**Computed distance to the site's neighbours and maximum gap near the Fermi level for boron-doped crystals that contain carbon**

Below are 9 boron-doped crystals that contain carbon with their distance to the site's neighbours and maximum gap near the Fermi level. The values come from calculations with r2SCAN, run in the unnamed plane-wave code.

```
crystal   crystal structure                                                               defect  mean distance to neighbours (Å)  max. gap near the Fermi level (eV)
CaZnC2O6                R-3                                            B-doped, cell of 40 atoms                            1.361                                4.58
CO2                  P3_121                                            B-doped, cell of 54 atoms                            1.454                                6.97
CN                     Pnnm                                            B-doped, cell of 32 atoms                            1.539                                3.63
Ge3C5                 P-43m                                            B-doped, cell of 64 atoms                            1.740                                1.39
SiC                     R3m                                            B-doped, cell of 40 atoms                            1.770                                2.26
Si3SnC4                P3m1  B-doped, −1.5% biaxial strain in the (0001) plane, cell of 32 atoms                            1.944                                1.24
HfSi5C6                  Pm                                            B-doped, cell of 24 atoms                            1.992                                0.96
GeC                    P3m1                                            B-doped, cell of 40 atoms                            2.008                                1.81
SnC                  P6_3mc                                            B-doped, cell of 36 atoms                            2.213                                0.80
```

The maximum gap near the Fermi level and the distance to the site's neighbours tend to run opposite. A larger maximum gap near the Fermi level usually comes with a smaller distance to the site's neighbours. Compare B-doped GeC and B-doped Si3SnC4. The maximum gap near the Fermi level is larger for B-doped GeC (1.81 eV) than for B-doped Si3SnC4 (1.24 eV). The distance to the site's neighbours is larger for B-doped GeC (2.008 Å) than for B-doped Si3SnC4 (1.944 Å). Of these crystals, B-doped SnC has the largest distance to the site's neighbours, at 2.213 Å. B-doped CaZnC2O6 has the smallest distance to the site's neighbours, at 1.361 Å.